# A comparison of lattice parameter a, product of resistivity and mean free path, electron mean free path at 300 K and Drude plasma energy across crystals with the cubic Laves structure

Calculations with PBEsol, performed in the unnamed code, provide the lattice parameter a, product of resistivity and mean free path, electron mean free path at 300 K and Drude plasma energy of the 12 crystals with the cubic Laves structure gathered in the following table.

\begin{tabular}{lrrrr}
\hline
crystal & a (Å) & resistivity × mean free path (×10⁻¹⁶ Ω m²) & electron mean free path at 300 K (nm) & Drude plasma energy (eV) \\
\hline
LaIr2 & 7.638 & 31.6 & 7 & 2.46 \\
YNi2 & 7.068 & 24.4 & 11 & 2.85 \\
SrPd2 & 7.776 & 22.9 & 11 & 2.99 \\
YAl2 & 7.807 & 17.4 & 6 & 3.50 \\
LaAl2 & 8.061 & 15.7 & 4 & 3.73 \\
ScAl2 & 7.527 & 13.9 & 8 & 3.98 \\
LiPt2 & 7.348 & 12.5 & 8 & 5.59 \\
InCu2 & 7.025 & 12.2 & 19 & 6.41 \\
NaIn2 & 8.663 & 11.9 & 5 & 6.51 \\
V2Mo & 6.930 & 11.7 & 7 & 4.39 \\
SrPt2 & 7.754 & 11.7 & 5 & 4.56 \\
Cu2Au & 6.819 & 9.1 & 14 & 6.79 \\
\hline
\end{tabular}

The largest lattice parameter a in the table belongs to NaIn2 (8.663 Å), and the smallest to Cu2Au (6.819 Å). Crystals with a longer electron mean free path at 300 K tend to have a smaller lattice parameter a. Among the departures from this tendency is SrPd2. Its electron mean free path at 300 K of 11 nm exceeds the 7 nm of V2Mo, whereas its lattice parameter a (7.776 Å) is larger than the 6.930 Å found for V2Mo. In the sequence ScAl2 7.527 Å, YAl2 7.807 Å, LaAl2 8.061 Å, where only one element changes down a group, each step brings an increase in lattice parameter a.